**Sheets that contain tellurium and their density of states near the Fermi level and mean nearest-neighbour distance**

This table covers density of states near the Fermi level and mean nearest-neighbour distance for 10 sheets that contain tellurium. The numbers come from calculations. They were run in CP2K with PBE.

| crystal | DOS within 0.2 eV of the Fermi level (states/eV per atom) | mean nearest-neighbour distance (Å) |
|---|---|---|
| NbMoTe4 | 0.74 | 2.78 |
| NbWTe4 | 0.66 | 2.77 |
| TiTaTe2S2 | 0.61 | 2.57 |
| ZrTaTe2S2 | 0.57 | 2.62 |
| HfTaTe2S2 | 0.50 | 2.61 |
| NbAsTe4 | 0.46 | 2.75 |
| TiSnTe4 | 0.45 | 2.83 |
| NbSnTe4 | 0.38 | 2.86 |
| Ti2TeSe2S | 0.30 | 2.53 |
| Sn4Te2SeS5 | 0.18 | 2.69 |

Compare the density of states near the Fermi level with the mean nearest-neighbour distance. No clear pattern appears. The top value of the density of states near the Fermi level belongs to NbMoTe4: 0.74 states/eV per atom. The bottom value belongs to Sn4Te2SeS5: 0.18 states/eV per atom.